Calculations with LDA in CP2K provide the shear modulus, minimum direct gap, formation energy and Debye temperature of the 9 crystals that contain yttrium gathered in the table below.

| crystal | structure | shear modulus (GPa) | minimum direct gap (eV) | formation energy (eV/atom) | elastic Debye temperature (K) |
|---|---|---|---|---|---|
| YAlO3 | cubic perovskite | 162.00 | 3.4 | −3.608 | 828 |
| YAlO3 | Imma | 110.54 | 4.3 | −3.711 | 691 |
| YAlN2 | R-3m | 103.80 | 1.9 | −1.679 | 652 |
| YInN2 | R-3m | 91.18 | 2.1 | −1.114 | 496 |
| YGaN2 | P3m1 | 39.13 | 1.2 | −1.159 | 372 |
| LaYS3 | P3m1 | 20.40 | 1.9 | −2.230 | 247 |
| Y2Se3 | P-3m1 | 16.52 | 1.4 | −1.813 | 199 |
| YInAg2S4 | I-4 | 8.77 | 1.3 | −0.881 | 160 |
| YInAg2Se4 | I-4 | 7.35 | 0.9 | −0.668 | 129 |

Indeed, if the crystals are sorted by shear modulus, they stand in exactly the same order as when sorted by Debye temperature, without a single exception.